# A computational survey of minimum direct gap, ionisation energy and electron affinity in films that contain tin

Here I report calculated minimum direct gap, ionisation energy and electron affinity for 10 films that contain tin. All values come from WC calculations carried out in SIESTA 5.4.2. Before these calculations, I relaxed the crystal structures with a different method, PBEsol.

\begin{tabular}{lrrrrr}
\hline
crystal & crystal structure & film & minimum direct gap (eV) & ionisation energy (eV) & electron affinity (eV) \\
\hline
CdSnP2(11-20) & P3m1 & 8.3 Å & 0.7 & 5.09 & 4.392 \\
SnGeSiC(11-20) & R3m & 3.7 Å & 0.9 & 4.85 & 4.023 \\
Ge5Sn(010) & Imm2 & 18.5 Å, H-capped & 0.2 & 4.08 & 3.883 \\
Ge3Sn(110) & C2/m & 11.9 Å, H-capped & 0.5 & 4.33 & 3.859 \\
SnPb2TeSe2(100) & Immm & 8.7 Å & 0.3 & 4.12 & 3.783 \\
Si4GeSn(010) & Cm & 6.0 Å, H-capped & 1.4 & 4.76 & 3.337 \\
SnPb4TeSe4(11-20) & R3m & 4.3 Å & 1.4 & 4.64 & 3.278 \\
Si2Ge3Sn(11-20) & P3m1 & 8.1 Å, H-capped & 1.2 & 4.50 & 3.268 \\
SiGe2Sn(11-20) & R3m & 6.2 Å, H-capped & 1.5 & 4.65 & 3.268 \\
SnC(110) & zinc blende & 5.3 Å, H-capped & 2.6 & 4.63 & 2.342 \\
\hline
\end{tabular}

Crystals with a larger minimum direct gap tend to have a smaller electron affinity. An exception is found for SnGeSiC(11-20) and SnPb2TeSe2(100): the minimum direct gap of SnGeSiC(11-20) is larger (0.9 eV against 0.3 eV), yet its electron affinity is larger (4.023 eV against 3.783 eV). CdSnP2(11-20) is a further exception: its minimum direct gap is larger than that of Ge5Sn(010) (0.7 eV against 0.2 eV), yet its electron affinity is larger than that of Ge5Sn(010) (4.392 eV against 3.883 eV). I find the largest electron affinity for CdSnP2(11-20) and the smallest for SnC(110), at 4.392 eV and 2.342 eV respectively.